Heat capacity at 300 K and Poisson's ratio of crystals that contain tantalum

Using UPET 0.3.1, the heat capacity at 300 K and Poisson's ratio of the 12 crystals that contain tantalum collected in this table were computed with PET-OMAD-S.

```
crystal             isobaric heat capacity at 300 K (J/(K·mol of atoms))  Poisson's ratio
Ta3Au (Pm-3n)                                                         25            0.344
TaAs2 (C2/m)                                                          24            0.241
TaInO4 (P2/c)                                                         19            0.327
TaPd2 (Immm)                                                          24            0.337
Ta2C (CdI2 type)                                                      20            0.296
TaRuW2 (F-43m)                                                        24            0.326
HfTaB4 (Pmmm)                                                         17            0.180
Hf2TaC2N (P-3m1)                                                      19            0.232
TaNbW2 (P4/mmm)                                                       24            0.377
TaRu3 (Cu3Au type)                                                    24            0.313
Ta3Nb (Fm-3m)                                                         25            0.435
ZrTaN2 (P-3m1)                                                        20            0.245
```

There is a general tendency for the heat capacity at 300 K to be higher where the Poisson's ratio is higher. Compared with TaAs2, TaInO4 has a higher Poisson's ratio (0.327 vs. 0.241) and still a lower heat capacity at 300 K (19 J/(K·mol of atoms) vs. 24 J/(K·mol of atoms)), contrary to the trend. The crystals TaInO4 and TaRuW2 have almost the same Poisson's ratio, 0.327 and 0.326, but clearly different values of heat capacity at 300 K, 19 J/(K·mol of atoms) and 24 J/(K·mol of atoms).